### Formation energy, volume per atom and minimum direct gap for a set of crystals of space group Amm2

For 13 crystals of space group Amm2, the formation energy, volume per atom and minimum direct gap given here were calculated with PBE+D3(BJ), using GPAW 26.7.0.

| crystal | formation energy (eV/atom) | volume per atom (Å³) | minimum direct gap (eV) |
|---|---|---|---|
| Sb2Br5Cl | -0.819 | 34.1 | 2.9 |
| MoGeN2F4 | -1.440 | 15.0 | 2.6 |
| Bi4BrCl3O4 | -1.362 | 19.2 | 2.5 |
| MoSiN2F4 | -1.818 | 14.5 | 2.4 |
| MgZn3S4 | -1.032 | 20.1 | 2.3 |
| MgSn3O4 | -1.574 | 17.2 | 2.0 |
| TiMoN2F4 | -1.911 | 15.0 | 1.7 |
| Sn3PbO4 | -1.304 | 18.0 | 1.6 |
| MgCd3S4 | -0.901 | 24.3 | 1.5 |
| ZnCd2SnO4 | -1.053 | 13.8 | 1.5 |
| Ir2Br5Cl | -0.425 | 27.3 | 1.2 |
| AlGa3Sb2P2 | -0.210 | 24.4 | 0.3 |
| MgHg3S4 | -0.558 | 25.0 | 0.3 |

Taken as a whole, the table shows a tendency for the formation energy to be higher in crystals whose volume per atom is larger. Not every pair follows the pattern. For MgSn3O4 and ZnCd2SnO4, the volumes per atom are 17.2 Å³ and 13.8 Å³, so MgSn3O4 has the larger volume per atom, yet the formation energies are -1.574 eV/atom and -1.053 eV/atom, and the formation energy of MgSn3O4 is the lower one. Averaged over the 3 crystals that contain molybdenum, the formation energy is -1.723 eV/atom, compared with -0.924 eV/atom for the rest.